Ionisation energy, band gap and electron affinity of films that contain antimony

Calculated values of ionisation energy, band gap and electron affinity are given below for 8 films that contain antimony. All were obtained with TPSS using VASP. Structural relaxation was carried out in advance with r2SCAN.

```json
[
  {"crystal": "NaSbO2(001)", "crystal structure": "C2/c", "film": "8.7 Å", "ionisation energy (eV)": 4.6, "band gap (eV)": 1.975, "electron affinity (eV)": 2.604},
  {"crystal": "Al4GaSb5(100)", "crystal structure": "Imm2", "film": "8.7 Å", "ionisation energy (eV)": 4.8, "band gap (eV)": 0.807, "electron affinity (eV)": 4.034},
  {"crystal": "AlGa2Sb3(100)", "crystal structure": "Imm2", "film": "8.7 Å", "ionisation energy (eV)": 4.7, "band gap (eV)": 0.737, "electron affinity (eV)": 3.919},
  {"crystal": "CdSb(010)", "crystal structure": "Pbca", "film": "8.3 Å", "ionisation energy (eV)": 4.5, "band gap (eV)": 0.726, "electron affinity (eV)": 3.733},
  {"crystal": "AlGa2SbAs2(11-20)", "crystal structure": "P3m1", "film": "10.3 Å", "ionisation energy (eV)": 4.9, "band gap (eV)": 0.670, "electron affinity (eV)": 4.190},
  {"crystal": "Al2InSb3(010)", "crystal structure": "Imm2", "film": "13.3 Å", "ionisation energy (eV)": 4.7, "band gap (eV)": 0.658, "electron affinity (eV)": 4.079},
  {"crystal": "InSb(110)", "crystal structure": "zinc blende", "film": "11.7 Å", "ionisation energy (eV)": 4.5, "band gap (eV)": 0.657, "electron affinity (eV)": 3.869},
  {"crystal": "In3SbAsP(010)", "crystal structure": "Imm2", "film": "6.6 Å", "ionisation energy (eV)": 4.7, "band gap (eV)": 0.244, "electron affinity (eV)": 4.426}
]
```

The electron affinity ranges from 2.604 eV for NaSbO2(001) to 4.426 eV for In3SbAsP(010). Crystals with a larger electron affinity tend to have a higher ionisation energy as well. Against this trend, the ionisation energy of In3SbAsP(010) (4.7 eV) is lower than that of Al4GaSb5(100) (4.8 eV), even though the electron affinity of In3SbAsP(010) (4.426 eV) is larger than that of Al4GaSb5(100) (4.034 eV).